### Crystals of space group Cm and their calculated band gaps

Gathered in the table are 10 crystals of space group Cm, together with their band gaps as calculated with Quantum ESPRESSO using RPBE. The structures had been optimised beforehand with PBEsol, a different method from that of the present calculations. Mean atomic masses are included for reference and follow from the formulas rather than from any calculation.

```
crystal     mean atomic mass (u)  band gap (eV)
Hg2SeS                    128.05          0.000
IrRu4                     119.30          0.000
NiPdPt6Si8                 97.52          0.000
ZnPbS2                     84.17          1.193
Zn2SeS                     60.45          1.878
LaScTa2O8                  56.15          3.512
GaInN2                     53.14          0.594
AlGa2P3                    43.23          1.618
LaScNb2O8                  41.47          3.007
ZnSiO3                     28.29          1.213
```

For the 3 crystals that contain oxygen, the mean band gap comes to 2.577 eV, and for the remaining crystals to 0.755 eV. The data suggest that the band gap is generally smaller in crystals whose mean atomic mass is higher. One pair that goes against it is LaScTa2O8 and ZnSiO3. Although LaScTa2O8 has the higher mean atomic mass, 56.15 u compared with 28.29 u, its band gap of 3.512 eV is larger than the 1.213 eV of ZnSiO3.